Let us work through a set of 7 crystals of space group P-43m. Their density, lattice parameter a and band gap were calculated with SIESTA at the vdW-DF-C09 level and are listed below. Unlike the other columns, the mean atomic mass was not calculated with the method above but worked out from the formula.

| crystal | density (g/cm³) | a (Å) | mean atomic mass (u) | band gap (eV) |
|---|---|---|---|---|
| AlB3P4 | 2.7 | 4.8296 | 22.9 | 0.959 |
| Al3BP4 | 2.4 | 5.2810 | 27.0 | 0.999 |
| Sn5C3 | 6.3 | 5.4897 | 78.7 | 0.000 |
| Ga3AlAs4 | 4.8 | 5.7186 | 67.0 | 0.660 |
| Ga3InAs4 | 5.3 | 5.8164 | 78.0 | 0.000 |
| NaAg3I4 | 4.9 | 6.6284 | 106.8 | 1.924 |
| Sr4Cl7F | 3.2 | 6.8180 | 51.5 | 5.007 |

If we sort by density, Sn5C3 comes out on top with 6.3 g/cm³ and Al3BP4 ends up last with 2.4 g/cm³. There is a clear tendency here: where the mean atomic mass is higher, the density is usually higher too.

A departure from this is found for Al3BP4 and AlB3P4. Although the mean atomic mass of Al3BP4 is higher (27.0 u versus 22.9 u), its density is lower (2.4 g/cm³ versus 2.7 g/cm³). Although its atoms are heavier, Al3BP4 is the less dense of the two, because they take up more room: 18.41 Å³ per atom against 14.08 Å³ for AlB3P4. The mean density is 3.3 g/cm³ for the 3 crystals that contain aluminium and 4.9 g/cm³ for those that do not.